Crystals of space group Pmmm: minimum optical phonon frequency, density, mean nearest-neighbour distance and maximum zone-centre phonon frequency without LO shift

What follows are calculated minimum optical phonon frequency, density, mean nearest-neighbour distance and maximum zone-centre phonon frequency without LO shift for 11 crystals of space group Pmmm. I did the calculations in SevenNet 0.13.0 at the SevenNet-l3i5 level.

```
crystal,min. optical phonon at Γ (cm⁻¹),density (g/cm³),mean nearest-neighbour distance (Å),"max. phonon at Γ, no LO shift (cm⁻¹)"
Cd3Ni3Au2,55.1,11.6,2.766,195.31
MnFe2Pd5Pt4,61.6,13.7,2.737,230.42
NiPdPt2,75.8,15.9,2.696,215.40
AlCuPbAs2,-51.7,5.7,2.646,261.99
NiCuAgPt,-56.4,12.5,2.642,232.55
FeCoPd2,78.5,10.1,2.613,270.15
MnFe2Ni5Pt4,61.7,13.2,2.584,236.35
Cd3SeC,-49.8,6.3,2.443,619.70
KNaNbBiO6,-218.9,5.4,2.196,751.39
HfTa3O8,43.0,9.6,2.038,620.26
HfTi2WO8,-236.0,6.9,2.014,737.13
```

As far as I can see, maximum zone-centre phonon frequency without LO shift tends to drop as mean nearest-neighbour distance rises in this set. An exception I noticed is MnFe2Pd5Pt4: its mean nearest-neighbour distance of 2.737 Å is above the 2.696 Å of NiPdPt2, but its maximum zone-centre phonon frequency without LO shift, 230.42 cm⁻¹, is higher than the 215.40 cm⁻¹ I get for NiPdPt2. I get the largest mean nearest-neighbour distance for Cd3Ni3Au2 (2.766 Å) and the smallest mean nearest-neighbour distance for HfTi2WO8 (2.014 Å).

The negative numbers among the phonon frequencies are imaginary frequencies, following the usual convention. Where they appear, the structure isn't stable in this form. Calculations of this kind do not tell us whether all of these crystals can actually be made, and some of them exist only on paper.